Below you find the band gaps of 12 crystals of space group P4mm that contain oxygen. None of these values were measured. They were calculated with PBE in CP2K. Keep in mind how the structures were prepared. They were relaxed earlier with rev-vdW-DF2. The mean atomic mass was not computed by the program. It is simply worked out from the formula.

```
crystal	mean atomic mass (u)	band gap (eV)
CuSn3O4	60.5	0.000
RuBiO3	71.6	0.000
MnPO3	26.8	0.000
Cr2GePbO6	48.0	0.000
MnSbO3	44.9	0.000
MnBiO3	62.4	0.164
GeSn5O6	63.5	0.200
CdSn5O6	66.8	0.272
CdSn3O4	66.6	0.503
MgSn5O6	59.5	0.577
BaSnO2	72.0	0.941
CdPbO2	87.9	1.472
```

- RuBiO3 and BaSnO2 make an instructive pair. The mean atomic mass is 71.6 u for RuBiO3 and 72.0 u for BaSnO2. The band gap, however, is 0.000 eV for RuBiO3 and 0.941 eV for BaSnO2.
- The mean atomic mass and the band gap tend to move together. Where the mean atomic mass is higher, the band gap is usually larger too. A few crystals may not follow this.
- The trend has exceptions, and RuBiO3 and MgSn5O6 are one example. RuBiO3 has a higher mean atomic mass than MgSn5O6 (71.6 u versus 59.5 u). Still, the band gap of RuBiO3 is smaller (0.000 eV versus 0.577 eV).
- Some crystals contain cadmium. There are 3 of them. On average, their band gap is 0.749 eV. For the others, the average is 0.209 eV.